Densities of states near the Fermi level for a set of crystals that contain arsenic

The table lists the densities of states near the Fermi level of 14 crystals that contain arsenic, calculated with r2SCAN in VASP. Before these calculations, the structures were relaxed using PBE. No calculation is needed for the mean atomic mass: the formula gives it. These calculations do not show whether all of these crystals can be made. Some exist only on paper.

```
crystal            DOS within 0.2 eV of the Fermi level (states/eV per atom)  mean atomic mass (u)
HgPtAs2 (R3m)                                                           0.49                136.38
Al3Ga2BiAs4 (R3m)                                                       0.03                 72.91
LaPd2As2 (I4/mmm)                                                       0.31                100.32
VCrAs2 (P-3m1)                                                          0.49                 63.20
Al4AsPTe3 (P-6m2)                                                       0.21                 66.29
LaNi2As2 (P4/nmm)                                                       0.42                 81.23
Hg6AsP (P-6m2)                                                          0.39                163.68
ZnGaHgAs2 (P2/m)                                                        0.34                 97.11
TiAlPdAs (Pmn2_1)                                                       0.54                 64.05
Y2GaSn2As (Amm2)                                                        0.38                 93.31
AlInAs2N4 (P3m1)                                                        0.10                 43.46
MgRuAs2 (R3m)                                                           0.88                 68.80
Cr2AsP (P-6m2)                                                          0.53                 52.47
FeBiAsS (P4/nmm)                                                        0.41                 92.95
```

The density of states near the Fermi level ranges from 0.03 states/eV per atom for Al3Ga2BiAs4 to 0.88 states/eV per atom for MgRuAs2. The mean atomic mass does not follow the density of states near the Fermi level in any clear way here.